We used VASP with PBEsol to calculate the density and mean nearest-neighbour distance of 8 crystals that contain sulfur, and the table summarizes what came out.

```
crystal            density (g/cm³)  mean nearest-neighbour distance (Å)
Hg4Te2SeS (Pmm2)              7.87                                 2.66
Ca2SeSO2 (R3m)                3.33                                 1.98
AlAuS3 (Cc)                   5.48                                 2.35
Na2AlBS4 (I-4)                2.29                                 2.19
Cd8TeSe4S3 (R3m)              5.41                                 2.58
Cs2CdSeSO6 (R-3m)             4.93                                 1.97
Cd4Se3S (Pm-3m)               6.85                                 2.79
Zn4Se3S (Pm-3m)               6.20                                 2.61
```

The largest mean nearest-neighbour distance in the table belongs to Cd4Se3S, at 2.79 Å, while Cs2CdSeSO6 has the smallest, at 1.97 Å. There is a general tendency for the density to be higher where the mean nearest-neighbour distance is larger. Na2AlBS4 and Cs2CdSeSO6 run against this tendency. Although the mean nearest-neighbour distance of Na2AlBS4 is larger, 2.19 Å as against 1.97 Å, its density (2.29 g/cm³) is lower than that of Cs2CdSeSO6 (4.93 g/cm³).